## Distance to the site's neighbours and change in volume per atom for silver-doped crystals

I calculated the distance to the site's neighbours and change in volume per atom for 15 silver-doped crystals with r2SCAN, using the unnamed code, and list the results below.

\begin{tabular}{lrrrr}
\hline
crystal & crystal structure & defect & mean distance to neighbours (Å) & change in volume (\%) \\
\hline
Sn2Pb4Te5Se & P3m1 & Ag-doped, cell of 36 atoms & 3.1194 & -2.572 \\
In & bcc & Ag-doped, cell of 32 atoms & 3.0465 & -1.194 \\
LuScPt2Bi2 & R3m & Ag-doped, cell of 24 atoms & 2.9067 & 1.324 \\
Cd2SnSeS2 & I4mm & Ag-doped, cell of 30 atoms & 2.8107 & -2.462 \\
MgZnTe2 & R3m & Ag-doped, cell of 32 atoms & 2.7743 & 0.570 \\
KLiSe & P4/nmm & Ag-doped, cell of 48 atoms & 2.7398 & 0.575 \\
Al3CuPt & P3m1 & Ag-doped, +2\% biaxial strain in the (0001) plane, cell of 45 atoms & 2.7325 & 0.258 \\
CaCuO2 & P4/mmm & Ag-doped, cell of 32 atoms & 2.6076 & 0.333 \\
MgSiP2 & I-42d & Ag-doped, cell of 40 atoms & 2.5093 & -0.487 \\
GaP & zinc blende & Ag-doped, cell of 54 atoms & 2.4348 & 0.329 \\
TaC & rock salt & Ag-doped, cell of 54 atoms & 2.3455 & 0.641 \\
TiZnO3 & R-3 & Ag-doped, cell of 40 atoms & 2.2362 & 1.710 \\
VO2 & P4\_2/mnm & Ag-doped, cell of 24 atoms & 2.2148 & 6.844 \\
Cu2GeO4 & I4\_1/amd & Ag-doped, cell of 28 atoms & 2.1124 & 2.982 \\
CaNi4O8 & R-3m & Ag-doped, cell of 26 atoms & 2.1057 & 4.015 \\
\hline
\end{tabular}

Crystals with a larger distance to the site's neighbours mostly have a smaller change in volume per atom. Ag-doped LuScPt2Bi2 goes against this. Its distance to the site's neighbours is larger than that of Ag-doped MgSiP2 (2.9067 Å against 2.5093 Å), yet its change in volume per atom is larger (1.324 % against -0.487 %).